The table summarizes the band gaps computed for 7 crystals that contain magnesium, using the RPBE method as implemented in Quantum ESPRESSO 7.5. The crystal structures were not relaxed in these calculations but taken from a prior relaxation with LDA. The mean atomic mass is not a calculated result but follows directly from the chemical formula.

| crystal | structure | band gap (eV) | mean atomic mass (u) |
|---|---|---|---|
| Mg2TiGeO6 | R3 | 3.5 | 26.5 |
| MgSiO3 | C2/c | 5.1 | 20.1 |
| MgSiO3 | Pbcn | 5.2 | 20.1 |
| MgGeO3 | R-3 | 4.5 | 29.0 |
| MgTiO3 | R-3 | 3.8 | 24.0 |
| SrMgNb2O6 | P4/mmm | 0.0 | 39.4 |
| MgSiO3 | Pnma | 6.3 | 20.1 |

The band gaps range from 0.0 eV for SrMgNb2O6 to 6.3 eV for MgSiO3 (Pnma). As a general tendency, crystals whose mean atomic mass is higher have a smaller band gap. This tendency is not followed by MgGeO3 and Mg2TiGeO6. Although the mean atomic mass of MgGeO3 is higher (29.0 u against 26.5 u), its band gap of 4.5 eV is larger than the 3.5 eV of Mg2TiGeO6. The 3 crystals that contain silicon show a mean band gap of 5.5 eV, compared with 3.0 eV for the remaining ones.